Calculated values for crystals that contain tellurium: effective hole mass and band gap

Here we turn to 13 crystals that contain tellurium. Their effective hole mass and band gap, as listed in the table, come from calculations with GLLB-SC performed in GPAW 26.7.0. Relaxation of the crystal structures had been carried out with HSE06 before the present calculations.

| crystal | hole mass (mₑ) | band gap (eV) |
|---|---|---|
| ZnTe (P6_422) | 0.12 | 0.7 |
| GaCuTe2 (I-42d) | 0.17 | 0.9 |
| SnPb5Te6 (C2/m) | 0.13 | 1.0 |
| CdTe (wurtzite) | 0.24 | 1.4 |
| PbTe (rock salt) | 0.14 | 1.5 |
| ZnTe (zinc blende) | 0.21 | 1.9 |
| ZnTe (wurtzite) | 0.26 | 1.9 |
| Ga2Te2Se (Cc) | 0.36 | 2.2 |
| AlCuTe2 (I-42d) | 0.36 | 2.4 |
| Mg2ZnCdTe4 (Cm) | 0.44 | 2.5 |
| BeTe (zinc blende) | 0.30 | 3.1 |
| Mg5TeSe4 (I4/m) | 0.44 | 3.4 |
| Ba5TeSe4 (I4/m) | 0.57 | 3.8 |

No crystal in the table exceeds Ba5TeSe4 in band gap (3.8 eV), and none falls below ZnTe (P6_422) (0.7 eV). The table shows a general tendency for the effective hole mass to rise with the band gap, even if individual crystals depart from it. A comparison of BeTe with Ga2Te2Se runs the other way. With 3.1 eV against 2.2 eV, the band gap of BeTe is larger, while its effective hole mass, 0.30 mₑ against 0.36 mₑ, is smaller. Taken together, the 3 crystals that contain selenium reach a mean band gap of 3.1 eV. For the remaining crystals the mean is 1.7 eV.